The table below gives the Fermi velocity and density of states near the Fermi level of 14 crystals of space group I4/mmm, calculated with PBE in FLEUR. The crystal structures were relaxed beforehand with a different method, PBEsol.

| crystal | mean Fermi velocity (×10⁵ m/s) | DOS within 0.2 eV of the Fermi level (states/eV per atom) |
|---|---|---|
| Ti3Ga | 2.52 | 0.914 |
| CaCu2 | 5.59 | 0.428 |
| MoGe2 | 3.97 | 0.226 |
| Mn3Sn | 2.67 | 0.601 |
| CuSn2 | 9.90 | 0.386 |
| Co3Cu | 2.55 | 1.226 |
| Ti3Al | 2.14 | 1.032 |
| Au | 13.85 | 0.281 |
| InHg2 | 12.94 | 0.348 |
| CaGe2 | 9.04 | 0.413 |
| ZrTa2 | 3.71 | 1.275 |
| ScAu2 | 5.74 | 0.354 |
| MgAg3 | 12.89 | 0.284 |
| Al3Ag | 12.78 | 0.339 |

Of all the crystals listed, Au has the highest Fermi velocity (13.85 ×10⁵ m/s) and Ti3Al the lowest (2.14 ×10⁵ m/s). Compare Fermi velocity and density of states near the Fermi level and you find that the higher the Fermi velocity, the lower the density of states near the Fermi level, in most but not all cases. The tendency does not hold everywhere. Take CuSn2 and MoGe2: CuSn2 has the higher Fermi velocity, 9.90 ×10⁵ m/s against 3.97 ×10⁵ m/s, but its density of states near the Fermi level of 0.386 states/eV per atom is higher than the 0.226 states/eV per atom of MoGe2.